The bulk modulus, formation energy and Young's modulus in this table were calculated for 11 crystals that contain aluminium with SevenNet-0. The calculations were run in SevenNet.

```
crystal        structure  bulk modulus (GPa)  formation energy (eV/atom)  Young's modulus (GPa)
Al9Ru2            P2_1/c               73.52                      −0.440                  35.95
AlCuAg      half-Heusler               95.38                       0.054                  33.96
Zr10Al3As3         P-62m              104.48                      −0.708                  72.91
Mn2ZnAl4Ni          Pmmm              128.36                      −0.295                 114.23
Al5CoNi3Cu          P4mm              147.37                      −0.583                  98.09
AlAgO2              R-3m              147.92                      −1.985                 137.82
Al2CoCu          Heusler              149.40                      −0.407                  64.32
Al2Ga2SiO8            Cm              167.39                      −2.489                 216.73
Ti2AlO5             Cmcm              177.45                      −3.017                 160.40
BaHfAl2O6         P4/mmm              205.12                      −2.876                 243.40
ScAl3O6              R-3              210.11                      −3.128                 272.45
```

At 0.054 eV/atom, the formation energy of AlCuAg is the highest listed here. The lowest value, −3.128 eV/atom, is that of ScAl3O6. Crystals with a higher formation energy mostly have a lower Young's modulus.

Mn2ZnAl4Ni goes against this trend. Its formation energy is higher than that of Al9Ru2, −0.295 eV/atom against −0.440 eV/atom. Yet its Young's modulus is higher, 114.23 GPa against 35.95 GPa. For the 5 crystals in the table that contain oxygen, the mean formation energy comes to −2.699 eV/atom. The remaining crystals have a mean of −0.396 eV/atom.